This table collects the surface energy, mean nearest-neighbour distance and minimum direct gap of 13 films that contain aluminium. Each value was calculated in VASP 6.6.1 with r2SCAN.

| crystal | crystal structure | film | surface energy (J/m²) | mean nearest-neighbour distance (Å) | minimum direct gap (eV) |
|---|---|---|---|---|---|
| Al2GaSb3(010) | Imm2 | 6.5 Å | 0.7 | 2.6655 | 0.652 |
| Al4InSb4P(100) | I-4 | 14.4 Å | 1.0 | 2.5746 | 0.731 |
| AlGaInAs3(010) | Imm2 | 10.3 Å | 0.7 | 2.4794 | 1.395 |
| Al2SbP(11-20) | R3m | 16.6 Å | 0.6 | 2.4327 | 1.216 |
| Al2GaAs2P(010) | Imm2 | 17.8 Å | 0.9 | 2.3918 | 1.930 |
| AlBSb2(11-20) | R3m | 8.0 Å | 0.5 | 2.3699 | 0.883 |
| Al3AsP2(010) | Imm2 | 11.8 Å | 1.0 | 2.3549 | 2.001 |
| AlGeP(11-20) | P3m1 | 7.8 Å | 1.1 | 2.3499 | 0.784 |
| AlP(110) | zinc blende | 3.9 Å | 0.8 | 2.2784 | 2.899 |
| AlN(110) | zinc blende | 20.1 Å | 2.5 | 1.8678 | 3.426 |
| NbAlO4(010) | P2_12_12 | 9.9 Å | 1.3 | 1.8587 | 2.768 |
| GaAlN2(010) | Cm | 7.9 Å | 2.3 | 1.8565 | 2.642 |
| Al2Ge2O7(001) | C2/c | 9.1 Å | 1.4 | 1.7419 | 4.171 |

The mean nearest-neighbour distance and the minimum direct gap tend to move in opposite directions: where the mean nearest-neighbour distance is larger, the minimum direct gap is mostly smaller. One counterexample is AlGaInAs3(010), whose mean nearest-neighbour distance of 2.4794 Å is larger than that of AlGeP(11-20) (2.3499 Å). Its minimum direct gap of 1.395 eV is nevertheless larger than the 0.784 eV found for AlGeP(11-20). The trend also fails for AlP(110) relative to GaAlN2(010). Although the mean nearest-neighbour distance of AlP(110), at 2.2784 Å, is larger than the 1.8565 Å of GaAlN2(010), the minimum direct gap of AlP(110) is larger, with 2.899 eV compared with 2.642 eV.